### Computed volume per atom and density for a set of crystals that contain chromium

The following table reports calculated volume per atom and density for 13 crystals that contain chromium. The calculations were made with MACE-MPA-0, and MACE 0.3.16 was used throughout. The mean atomic mass is not a result of the calculations. It follows directly from the chemical formula.

| crystal | mean atomic mass (u) | volume per atom (Å³) | density (g/cm³) |
|---|---|---|---|
| LiMg6CrO8 (P4/mmm) | 21 | 9.57 | 3.609 |
| CrSi (P6_3/mmc) | 40 | 17.26 | 3.853 |
| ScCrH2 (Pmmm) | 25 | 10.47 | 3.925 |
| Ca2Cr2O5 (Pbam) | 29 | 12.13 | 4.016 |
| Ti6CrAlC4 (P-6m2) | 35 | 12.52 | 4.578 |
| Cr2CoO4 (spinel) | 32 | 10.73 | 5.018 |
| Cr2AgBiO8 (I-4) | 46 | 13.25 | 5.730 |
| VCr3B3C (Amm2) | 31 | 8.18 | 6.379 |
| Cr3CN2 (P-3m1) | 33 | 8.31 | 6.529 |
| CrAuS2 (R3m) | 78 | 18.52 | 7.017 |
| CrWSi4 (C2/m) | 58 | 12.86 | 7.492 |
| Cr2MoGe6 (C222) | 71 | 15.08 | 7.780 |
| Hf2NbCr2MoN6 (Amm2) | 61 | 10.73 | 9.463 |

The values of volume per atom lie between 8.18 Å³, found for VCr3B3C, and 18.52 Å³, found for CrAuS2. Taken as a whole, the table shows a higher mean atomic mass for crystals whose volume per atom is larger. Compare CrSi and Hf2NbCr2MoN6: the volume per atom is larger for CrSi (17.26 Å³ against 10.73 Å³), whereas the mean atomic mass of CrSi is lower (40 u against 61 u). This does not follow the tendency.